## Computed maximum shift of a host atom, maximum gap near the Fermi level and outward shift of the neighbours of zinc vacancies

We calculated the maximum shift of a host atom, maximum gap near the Fermi level and outward shift of the neighbours of 14 zinc vacancies with PBE in VASP 6.6.1. The table gives the values.

| crystal | crystal structure | defect | max. shift of a host atom (Å) | max. gap near the Fermi level (eV) | mean outward shift of neighbours (Å) |
|---|---|---|---|---|---|
| ZnS | R3m | Zn vacancy (site 3 of 5), cell of 29 atoms | 0.075 | 1.91 | 0.0 |
| Mg2ZnO3 | P-3m1 | Zn vacancy, cell of 23 atoms | 0.094 | 3.24 | 0.1 |
| Mg3Zn2O5 | R-3m | Zn vacancy, cell of 39 atoms | 0.100 | 2.76 | 0.1 |
| Zn2SeS | P3m1 | Zn vacancy (site 2 of 6), cell of 35 atoms | 0.107 | 1.43 | 0.0 |
| ZnSe | wurtzite | Zn vacancy, +2% biaxial strain in the (0001) plane, cell of 35 atoms | 0.120 | 1.16 | 0.0 |
| ZnTe | I-4m2 | Zn vacancy, −1.2% biaxial strain in the (001) plane, cell of 31 atoms | 0.184 | 1.13 | −0.2 |
| MgZn5O6 | Cm | Zn vacancy (site 4 of 5), cell of 23 atoms | 0.195 | 1.22 | 0.2 |
| MgZn2O3 | Cmc2_1 | Zn vacancy (site 2 of 2), cell of 23 atoms | 0.211 | 1.61 | 0.2 |
| ZnHgS2 | P3m1 | Zn vacancy (site 3 of 3), cell of 35 atoms | 0.214 | 0.34 | 0.0 |
| Zn3TeSeS | P3m1 | Zn vacancy (next to 1 S and 3 Te), cell of 23 atoms | 0.228 | 0.51 | −0.2 |
| ZnCd2HgSe4 | P3m1 | Zn vacancy, cell of 31 atoms | 0.261 | 0.30 | 0.0 |
| MgZn4O5 | R3m | Zn vacancy (site 1 of 4), cell of 29 atoms | 0.261 | 1.06 | 0.2 |
| ZnCdTe2 | P3m1 | Zn vacancy, cell of 35 atoms | 0.315 | 0.78 | −0.1 |
| ZnSiH6 | Imma | Zn vacancy, cell of 31 atoms | 0.355 | 1.42 | 0.1 |

In this set, the maximum shift of a host atom was largest for the Zn vacancy in ZnSiH6, with 0.355 Å, and smallest for the Zn vacancy in ZnS, with 0.075 Å. The maximum gap near the Fermi level and the maximum shift of a host atom mostly ran in opposite directions: crystals with a larger maximum gap near the Fermi level generally showed a smaller maximum shift of a host atom. The tendency did not hold for the Zn vacancy in ZnSiH6 and the Zn vacancy in ZnHgS2. Although the maximum gap near the Fermi level of the Zn vacancy in ZnSiH6 was larger (1.42 eV, compared with 0.34 eV), its maximum shift of a host atom came out larger (0.355 Å, compared with 0.214 Å). With a maximum gap near the Fermi level of 1.43 eV for the Zn vacancy in Zn2SeS and 1.42 eV for the Zn vacancy in ZnSiH6, the two crystals were close in maximum gap near the Fermi level, yet their maximum shift of a host atom came out clearly apart, at 0.107 Å and 0.355 Å.